### Calculated elastic constant C13 and volume per atom of crystals of three elements

This table contains the elastic constant C13 and volume per atom of 13 crystals of three elements. All values were obtained from calculations with PET-OMat-S+D3(BJ) in UPET.

```
crystal	C13 (GPa)	volume per atom (Å³)
V3In3N8 (P-6)	76	14.798
CdPbAs2 (I-42d)	42	29.902
CdHgI4 (P-4m2)	11	40.283
BiSbS2 (P3m1)	27	26.026
BiSbTe3 (R3m)	27	32.885
RbCdP (P4/nmm)	17	26.764
InB5N6 (P-62m)	3	9.868
ZrPCl (P3m1)	11	22.735
Mg5Te4Se (I-4)	35	31.437
Sr3Se2S (P-6m2)	26	29.116
TiPbBr6 (R3)	6	31.983
SrReH9 (P6_3/mmc)	20	8.839
Mg2PBr (R3m)	13	26.431
```

Of the crystals in the table, V3In3N8 has the highest elastic constant C13 (76 GPa) and InB5N6 the lowest (3 GPa). The elastic constant C13 does not appear to follow the volume per atom in any consistent way across this set of crystals.